Mean nearest-neighbour distance and lattice parameter c of crystals of space group P4/nmm that contain silicon

The table lists mean nearest-neighbour distance and lattice parameter c for 10 crystals of space group P4/nmm that contain silicon, calculated with PBEsol in SIESTA 5.4.2. The mean atomic mass is taken from the formula, not computed.

```
crystal	mean nearest-neighbour distance (Å)	mean atomic mass (u)	c (Å)
NaAlSi	2.748	26	7.2911
NaSiSn	2.859	57	6.9062
BaMgSi	3.017	63	7.8151
NaCdSi	2.854	54	7.4151
ScTiSi	2.708	40	7.1829
TiVSi	2.463	42	6.9614
HfTiSi	2.674	85	7.2398
SrMgSi	2.964	47	7.5278
ZrTiSi	2.692	56	7.3068
NbSiC	1.970	44	6.7748
```

A larger mean nearest-neighbour distance generally goes with a larger lattice parameter c here, though not in every case. An exception: NaSiSn has a larger mean nearest-neighbour distance than ZrTiSi (2.859 Å against 2.692 Å), yet its lattice parameter c is smaller (6.9062 Å against 7.3068 Å). No crystal in the table exceeds BaMgSi in lattice parameter c (7.8151 Å), and none falls below NbSiC (6.7748 Å).